Below are surface energy and density of states near the Fermi level of 10 films with (100) faces, all computed with LDA using VASP.

| crystal | crystal structure | film | surface energy (J/m²) | DOS within 0.2 eV of the Fermi level (states/eV per atom) |
|---|---|---|---|---|
| W3Mo2(100) | C2/m | 12.8 Å | 3.8 | 0.733 |
| TiSi(100) | Cmmm | 5.4 Å | 1.9 | 0.913 |
| Ti3MoN2(100) | Imm2 | 4.1 Å | 2.2 | 0.808 |
| NiGe(100) | Pnma | 10.5 Å | 2.2 | 0.434 |
| Al4CuRh(100) | I422 | 11.9 Å | 1.8 | 0.447 |
| TiIrO4(100) | Cmmm | 6.4 Å | 1.5 | 0.477 |
| ZrNiGe2(100) | Pmn2_1 | 7.9 Å | 1.5 | 0.448 |
| W3Si4Ge2(100) | C2/m | 5.9 Å | 2.6 | 0.442 |
| WP(100) | Pnma | 11.4 Å | 2.6 | 0.471 |
| TiNbO4(100) | Cmmm | 9.9 Å | 1.2 | 0.453 |

The highest density of states near the Fermi level belongs to TiSi(100) (0.913 states/eV per atom), the lowest to NiGe(100) (0.434 states/eV per atom). Sorting by the density of states near the Fermi level gives no clear trend in the surface energy.